The table summarizes the work function and maximum atomic spin moment computed for 6 films that contain nickel, using the PBE method as implemented in CP2K 2026.2. Structural relaxation was performed separately, using PBEsol, before the properties were computed.

<table>
<tr><th>crystal</th><th>crystal structure</th><th>film</th><th>work function (eV)</th><th>max. spin moment of an atom (μB)</th></tr>
<tr><td>Mn2Ni5W3(110)</td><td>–</td><td>9 Å, Mn at the surface</td><td>4.32</td><td>3.996</td></tr>
<tr><td>Al6Ni5Cu4Ru5(110)</td><td>–</td><td>10 Å, Cu at the surface</td><td>4.90</td><td>0.000</td></tr>
<tr><td>NiCu(110)</td><td>P4/mmm</td><td>3.5 Å</td><td>4.89</td><td>0.751</td></tr>
<tr><td>Fe2NiPt(110)</td><td>Pmmm</td><td>4.2 Å</td><td>4.85</td><td>3.129</td></tr>
<tr><td>MnNi2Sn(110)</td><td>Heusler</td><td>6.3 Å</td><td>4.27</td><td>4.189</td></tr>
<tr><td>VNiSi(110)</td><td>half-Heusler</td><td>9.6 Å</td><td>4.71</td><td>0.000</td></tr>
</table>

The largest work function is found for Al6Ni5Cu4Ru5(110) (4.90 eV), the smallest for MnNi2Sn(110) (4.27 eV). Crystals with a larger work function tend to show a smaller maximum atomic spin moment. This tendency is not followed by NiCu(110) and VNiSi(110). Although the work function of NiCu(110) is larger (4.89 eV against 4.71 eV), its maximum atomic spin moment of 0.751 μB is larger than the 0.000 μB of VNiSi(110).